Using LAMMPS with EAM, the distance to the site's neighbours and change in volume per atom were calculated for 14 point defects in crystals that contain nickel, and the results are collected in the table below.

```
crystal     crystal structure                                             defect  mean distance to neighbours (Å)  change in volume (%)
Ni7Au                   Fm-3m                         Co-doped, cell of 32 atoms                            2.491                -1.548
CoNiCu2                 I-4m2                                             20% Fe                            2.526                 0.337
FeCo4Ni4               I4/mmm                         Pt-doped, cell of 27 atoms                            2.528                 0.641
Fe2Ni               CdI2 type                         Mo-doped, cell of 27 atoms                            2.532                 1.363
Ni5Pd2Pt               P4/mmm                                           12.5% Fe                            2.541                -1.155
FeNi6Pt                 Fm-3m                         Ag-doped, cell of 32 atoms                            2.550                 1.791
Co2NiPt                  P3m1                                             25% Fe                            2.553                -2.385
Ni7Pt                   Fm-3m                         Pd-doped, cell of 32 atoms                            2.556                 1.281
Al2Ni3Pt3                Pmmm  12.5% Fe, +2.4% biaxial strain in the (001) plane                            2.591                -1.341
NiCu                   P4/mmm                         Ag-doped, cell of 32 atoms                            2.598                 2.165
Fe2CoNi2                 I4mm                                             25% Al                            2.606                 4.535
TaCo3Ni3Mo               Amm2                         Ti-doped, cell of 32 atoms                            2.615                 1.736
ZrNi3                P6_3/mmc                         Al-doped, cell of 24 atoms                            2.683                 2.590
TiNi                   P2_1/m  12.5% Ag, −1.5% biaxial strain in the (010) plane                            2.743                 2.601
```

Among these crystals, the distance to the site's neighbours is largest for TiNi with 12.5% Ag (2.743 Å) and smallest for Co-doped Ni7Au (2.491 Å). On the whole, the change in volume per atom tends to be larger where the distance to the site's neighbours is larger. Al2Ni3Pt3 with 12.5% Fe departs from this tendency: its distance to the site's neighbours is larger than that of Mo-doped Fe2Ni (2.591 Å against 2.532 Å), yet its change in volume per atom is smaller (-1.341 % against 1.363 %). The change in volume per atom of Ag-doped FeNi6Pt is 1.791 % and that of Co2NiPt with 25% Fe is -2.385 %, a clear difference, even though their distance to the site's neighbours is nearly the same (2.550 Å and 2.553 Å).